Here we report the effective hole mass, effective electron mass and minimum direct gap for 19 crystals that contain lutetium, all calculated with PBEsol using SIESTA.

| crystal | structure | hole mass (mₑ) | electron mass (mₑ) | minimum direct gap (eV) |
|---|---|---|---|---|
| LaLuO3 | R-3c | 0.9 | 0.586 | 3.81 |
| LuAgSe2 | P2_12_12_1 | 0.5 | 0.552 | 1.07 |
| LuTa2AlSe8 | Cm | 0.5 | 0.482 | 0.43 |
| LuY2ScO6 | P-6m2 | 1.0 | 0.922 | 3.20 |
| LuYAl2O6 | P4/mmm | 0.7 | 0.442 | 3.58 |
| LuTaO4 | Pnc2 | 2.2 | 1.259 | 3.62 |
| LuYSe2F2 | R-3m | 0.4 | 0.469 | 2.60 |
| LuAgO2 | R-3m | 0.7 | 0.475 | 2.74 |
| LuGaO3 | R3m | 1.5 | 0.242 | 1.31 |
| LuGaO3 | P6_3/mmc | 1.1 | 0.307 | 2.59 |
| LuAuO2 | P6_3/mmc | 0.7 | 0.549 | 2.54 |
| LuScAl2O6 | I-42m | 1.1 | 1.157 | 3.02 |
| LaLuO3 | Pnma | 1.1 | 1.681 | 4.16 |
| LaLuO3 | P3m1 | 1.0 | 1.157 | 4.30 |
| LuYAl2O6 | Fm-3m | 0.7 | 0.435 | 2.91 |
| KLuS2 | R-3m | 0.5 | 0.478 | 2.92 |
| Lu2ZnS4 | spinel | 0.4 | 0.194 | 0.45 |
| LuGa2InO6 | P-3m1 | 2.2 | 0.255 | 1.72 |
| LuScAl2O6 | P-6m2 | 0.9 | 0.307 | 2.56 |

LaLuO3 (P3m1) has the largest minimum direct gap in the table, at 4.30 eV, and LuTa2AlSe8 has the smallest, at 0.43 eV. As a rule, though not without exceptions, the minimum direct gap is larger where the effective electron mass is larger.

Compare LuAgSe2 with LuYAl2O6 (Fm-3m): LuAgSe2 has a larger effective electron mass (0.552 mₑ against 0.435 mₑ), and still its minimum direct gap is smaller (1.07 eV against 2.91 eV). Nearly equal effective electron masses (0.482 mₑ for LuTa2AlSe8, 0.475 mₑ for LuAgO2) go with clearly different minimum direct gaps (0.43 eV and 2.74 eV). Averaged over the 3 crystals that contain lanthanum, the minimum direct gap comes to 4.09 eV. The other crystals give a mean of 2.33 eV.

Calculations of this kind cannot tell whether every crystal here can be made. Some of them exist only on paper.